Films with (100) faces with their computed surface energy and mean nearest-neighbour distance

We calculated the surface energy and mean nearest-neighbour distance for 10 films with (100) faces using PET-OMAD-S+D3(BJ) in UPET, and the results are gathered in the table.

```
crystal           crystal structure    film  surface energy (J/m²)  mean nearest-neighbour distance (Å)
HfO2(100)                  P4_2/nmc   5.3 Å                   2.33                                2.063
AlB2N3(100)                    Imm2   5.5 Å                   2.29                                1.550
Sc5InN6(100)                   C2/m   6.8 Å                   1.97                                2.201
Na3VO4(100)                   I-42m  10.0 Å                   1.02                                1.906
NaZnAs(100)                  P4/nmm   4.1 Å                   0.84                                2.561
GaAlSb2(100)                  P-4m2  19.6 Å                   0.83                                2.621
Zn3Se2S(100)                 Cmc2_1  11.7 Å                   0.64                                2.326
Sc2GeTe2Se2(100)               Imm2  11.2 Å                   0.54                                2.614
Zn3Hg2Te5(100)                I-4m2   6.6 Å                   0.50                                2.638
KAuCl4(100)                  I4/mcm   3.5 Å                   0.21                                2.420
```

By and large, the mean nearest-neighbour distance and the surface energy move in opposite directions here: where the mean nearest-neighbour distance is larger, the surface energy is usually lower. Compare GaAlSb2(100) with KAuCl4(100). The mean nearest-neighbour distance is 2.621 Å for GaAlSb2(100) and 2.420 Å for KAuCl4(100), so GaAlSb2(100) has the larger mean nearest-neighbour distance. Even so, its surface energy is higher: 0.83 J/m² against 0.21 J/m². Of all entries, Zn3Hg2Te5(100) has the largest mean nearest-neighbour distance (2.638 Å) and AlB2N3(100) has the smallest mean nearest-neighbour distance (1.550 Å).